Table of effective electron mass and lattice parameter c: crystals of space group Cmmm

For 6 crystals of space group Cmmm we have calculated the effective electron mass and lattice parameter c with PBEsol+U, and the runs were done in SIESTA 5.4.2. The results are tabulated below. The mean atomic mass given in the table is simply taken from the formula of each crystal.

| crystal | electron mass (mₑ) | mean atomic mass (u) | c (Å) |
|---|---|---|---|
| Ti2SnPb3O9 | 0.34 | 65.3 | 4.02 |
| Ba2SrHf2TiO9 | 0.67 | 60.7 | 4.10 |
| Ba2SrHfTi2O9 | 0.65 | 52.0 | 4.04 |
| HfSiO4 | 0.52 | 45.1 | 2.96 |
| SnSiO4 | 0.25 | 35.1 | 2.98 |
| SiGeO4 | 0.33 | 27.5 | 2.81 |

Mean atomic mass and lattice parameter c broadly go together here: a higher mean atomic mass usually comes with a larger lattice parameter c. Compare Ti2SnPb3O9 and Ba2SrHf2TiO9. Although Ti2SnPb3O9 has the higher mean atomic mass (65.3 u, with 60.7 u for Ba2SrHf2TiO9), its lattice parameter c is smaller, at 4.02 Å against 4.10 Å.

The 3 crystals that contain titanium have a mean lattice parameter c of 4.05 Å, against 2.92 Å for the others. Lattice parameter c runs from 2.81 Å for SiGeO4 up to 4.10 Å for Ba2SrHf2TiO9.

Whether every crystal here can actually be made is not something these calculations tell us. Some are known only on paper.